For 12 crystals that contain nitrogen I computed the volume per atom, Young's modulus and formation energy with SevenNet-l3i5 in SevenNet 0.13.0, and the results are collected in the table below. Calculations like these do not tell us whether all of these crystals can actually be made, and some of them exist only on paper.

```
crystal            volume per atom (Å³)  Young's modulus (GPa)  formation energy (eV/atom)
InCd2N (R-3m)                      19.7                   40.5                      0.3885
GeSn2N4 (I-42d)                    13.0                  165.7                      0.1973
AlGa6N7 (C2/m)                      9.6                  255.2                     −0.1715
VMn3N (Pm-3m)                      10.2                  260.8                     −0.2403
Si3Ge2SnN8 (C2)                    11.3                  247.3                     −0.4197
Sc3In5N8 (P-42m)                   15.5                  117.4                     −0.5704
Al2Ga4PN5 (P1)                     12.5                  178.9                     −0.5864
Ta4V2C3N3 (P-62m)                  10.4                  322.7                     −0.6464
V2N (I4_1/amd)                     10.5                  278.8                     −0.9203
Sc6In2CN (Fm-3m)                   18.4                  138.3                     −0.9210
Y6AlGaN8 (C2/m)                    13.4                  193.7                     −1.3447
YSc4InN6 (C2)                      12.4                  271.3                     −1.5116
```

Ta4V2C3N3 has the highest Young's modulus in the table at 322.7 GPa, while InCd2N has the lowest at 40.5 GPa. On the whole, a higher Young's modulus goes along with a smaller volume per atom in this set. This does not hold for V2N and AlGa6N7: the Young's modulus of V2N is higher (278.8 GPa compared with 255.2 GPa), but its volume per atom is larger, 10.5 Å³ against 9.6 Å³. The mean Young's modulus is 287.4 GPa over the 3 crystals that contain vanadium and 178.7 GPa over the others.